Below are 9 crystals of three elements. The columns give their density of states near the Fermi level, net spin moment per atom and degree of spin polarisation near the Fermi level. These values come from PBE calculations in SIESTA. A separate relaxation with PBEsol gave the crystal structures. The mean atomic mass does not come from the calculations. The formula fixes it.

\begin{tabular}{lrrrr}
\hline
crystal & DOS within 0.2 eV of the Fermi level (states/eV per atom) & mean atomic mass (u) & net moment per atom (μB) & degree of spin polarisation (\%) \\
\hline
MnFeCo6 (P4/mmm) & 1.43 & 58.05 & 1.442 & 16 \\
MnCoB2 (P2\_1/m) & 0.60 & 33.87 & 0.489 & 56 \\
Fe2CoPd (P4/mmm) & 0.67 & 69.26 & 1.925 & 59 \\
LaFeO3 (Imma) & 0.51 & 48.55 & 0.622 & 56 \\
MnFeB2 (Pmc2\_1) & 0.48 & 33.10 & 0.799 & 60 \\
MgCuO2 (Pmn2\_1) & 0.66 & 29.96 & 0.194 & 50 \\
Fe3CoNi2 (P3m1) & 0.81 & 57.31 & 1.812 & 63 \\
VNiAs2 (Pmn2\_1) & 0.51 & 64.87 & 0.245 & 51 \\
Mn3AuPd2 (Cmmm) & 0.56 & 95.77 & 2.127 & 50 \\
\hline
\end{tabular}

Mn3AuPd2 has the largest net spin moment per atom in the table, at 2.127 μB. MgCuO2 has the smallest, at 0.194 μB. The mean atomic mass mostly grows with the net spin moment per atom. A few crystals may break this pattern. An exception: MnFeB2 has a net spin moment per atom of 0.799 μB, above the 0.245 μB of VNiAs2. Its mean atomic mass, 33.10 u, is lower than the 64.87 u of VNiAs2.